**Calculated maximum atomic orbital moment and net spin moment per atom for crystals that contain silver**

For 9 crystals that contain silver the maximum atomic orbital moment and net spin moment per atom were computed with PBEsol+SOC, using VASP, and the results are listed below. For the structures themselves, a relaxation with r2SCAN was done first, and these calculations start from it. The average atomic mass is just a consequence of the composition, so it is not an output of the calculations.

| crystal | max. orbital moment of an atom (μB) | net moment per atom (μB) | mean atomic mass (u) |
|---|---|---|---|
| TiAg3 (P6_3/mmc) | 0.01 | 0.277 | 92.87 |
| Ag4Mo (I4/m) | 0.07 | 0.476 | 105.49 |
| Mn2AlAgO4 (I-42m) | 0.01 | 1.249 | 38.59 |
| NiAgO2 (R-3m) | 0.05 | 0.200 | 49.64 |
| Ti3Ag5 (Amm2) | 0.01 | 0.311 | 85.37 |
| VAg3 (P4/mmm) | 0.03 | 0.000 | 93.64 |
| MnAlCdAgO4 (I-4) | 0.01 | 0.618 | 45.77 |
| Ti2Al5Ag (Amm2) | 0.00 | 0.011 | 42.31 |
| Mn2GaAgTe4 (I-42m) | 0.03 | 1.239 | 99.73 |

- The largest net spin moment per atom in the table belongs to Mn2AlAgO4 (1.249 μB), and the smallest to VAg3 (0.000 μB).
- The net spin moment per atom does not say much about the mean atomic mass here. The two do not follow any clear pattern.
- With net spin moments per atom of 1.249 μB and 1.239 μB, Mn2AlAgO4 and Mn2GaAgTe4 are very close in net spin moment per atom. Their mean atomic masses, 38.59 u and 99.73 u, are not.